The Fermi velocities given below for 11 crystals of four elements come from calculations with r2SCAN in VASP. The crystal structures had been relaxed beforehand with PBEsol. The mean atomic mass listed in the table is taken from the formula rather than from the calculations.

| crystal | mean atomic mass (u) | mean Fermi velocity (×10⁵ m/s) |
|---|---|---|
| BSbAsP (R3m) | 59.6 | 6.5 |
| ZrTiSiGe (Pmm2) | 60.0 | 3.9 |
| TiMoSeS (P3m1) | 63.7 | 4.0 |
| CsTiSeO (Pmm2) | 68.9 | 1.6 |
| AlWAsC (P3m1) | 74.4 | 6.8 |
| NaGaTeSe (P4mm) | 74.8 | 7.7 |
| GaInTeSe (P4mm) | 97.8 | 8.6 |
| CdPbSbP (R3m) | 118.1 | 4.5 |
| LaNbCoAu (Amm2) | 121.9 | 3.3 |
| ZnNiAuPt (F-43m) | 129.0 | 4.9 |
| HfTaZnRe (F-43m) | 152.8 | 3.3 |

The Fermi velocity is highest for GaInTeSe (8.6 ×10⁵ m/s) and lowest for CsTiSeO (1.6 ×10⁵ m/s). Across this set, knowing the Fermi velocity of a crystal says little about its mean atomic mass.